The band gap, effective hole mass and effective electron mass of 9 crystals that contain chlorine in this table come from PBEsol calculations in GPAW 26.7.0. Unlike the other columns, mean atomic mass needs no calculation beyond the formula.

```
crystal                 mean atomic mass (u)  band gap (eV)  hole mass (mₑ)  electron mass (mₑ)
AlAgCl4 (P-42c)                         46.1          3.387           1.598               0.439
LiCl (wurtzite)                         21.2          5.776           1.307               0.512
Cs2InAgBr2Cl4 (I4/mmm)                  79.0          0.426           0.517               0.228
Cs2YAgCl6 (Fm-3m)                       67.5          3.690           0.842               0.370
CsRbSnPbCl6 (P2/m)                      75.7          1.373           0.188               0.238
Cs2Mg2I3Cl3 (Pm)                        80.1          3.734           0.746               0.315
Rb2AgSbCl6 (Fm-3m)                      61.3          1.066           0.348               0.350
Rb2CdCl4 (I4/mmm)                       60.7          3.143           0.689               0.481
Li2AuCl3 (P-3m1)                        52.9          1.387           1.185               0.463
```

The mean atomic mass and the effective electron mass tend to move in opposite directions: a higher mean atomic mass mostly comes with a smaller effective electron mass. An exception: Rb2CdCl4 has a higher mean atomic mass than AlAgCl4 (60.7 u against 46.1 u), while its effective electron mass is larger (0.481 mₑ against 0.439 mₑ). With almost equal mean atomic mass (61.3 u and 60.7 u), Rb2AgSbCl6 and Rb2CdCl4 still differ in effective electron mass, at 0.350 mₑ and 0.481 mₑ. Of all crystals here, LiCl has the largest effective electron mass and Cs2InAgBr2Cl4 the smallest. Among the 4 crystals that contain caesium, the mean effective electron mass is 0.288 mₑ. Among the others it is 0.449 mₑ.